The outward shift of the neighbours and maximum shift of a host atom of 13 point defects in crystals that contain yttrium follow, all computed in the unnamed code with PBE.

| crystal | crystal structure | defect | mean outward shift of neighbours (Å) | max. shift of a host atom (Å) |
|---|---|---|---|---|
| LaY | R3m | La vacancy (site 2 of 3), cell of 23 atoms | 0.00 | 0.1 |
| Y2P3H6F3 | P321 | H vacancy, cell of 41 atoms | 0.14 | 0.5 |
| YSc2InN4 | R3m | N vacancy (next to 3 Sc and 3 Y), cell of 31 atoms | 0.07 | 0.1 |
| Y2Sc2InN5 | C2/m | N vacancy (next to 1 In, 3 Sc and 2 Y), cell of 29 atoms | 0.06 | 0.2 |
| YTaPb2O6 | Amm2 | Pb vacancy, cell of 29 atoms | 0.41 | 0.7 |
| YS | rock salt | S vacancy, cell of 31 atoms | 0.02 | 0.0 |
| Lu2YN3 | Immm | Y-on-Lu antisite, cell of 30 atoms | 0.03 | 0.0 |
| Y3ScCu4 | Im-3m | Sc vacancy, cell of 31 atoms | 0.27 | 0.3 |
| YZr2Hf | P3m1 | Zr-on-Y antisite (site 1 of 3), cell of 48 atoms | −0.04 | 0.1 |
| YAl2 | cubic Laves | Al vacancy, cell of 47 atoms | −0.02 | 0.0 |
| La2Lu2Y2O9 | P3m1 | Lu-on-La antisite (site 2 of 2), cell of 45 atoms | −0.12 | 0.2 |
| Y2Sc3AlN6 | C2/m | N vacancy (site 1 of 2), cell of 35 atoms | 0.09 | 0.2 |
| YScCo4B4 | P4/mmm | Y-on-Co antisite, cell of 40 atoms | 0.36 | 0.4 |

A larger outward shift of the neighbours mostly goes with a larger maximum shift of a host atom. Not every pair follows the rule. The outward shift of the neighbours of the Y-on-Lu antisite in Lu2YN3 is larger than that of the Lu-on-La antisite in La2Lu2Y2O9, 0.03 Å against −0.12 Å, yet its maximum shift of a host atom, 0.0 Å, is smaller than that of the Lu-on-La antisite in La2Lu2Y2O9, 0.2 Å.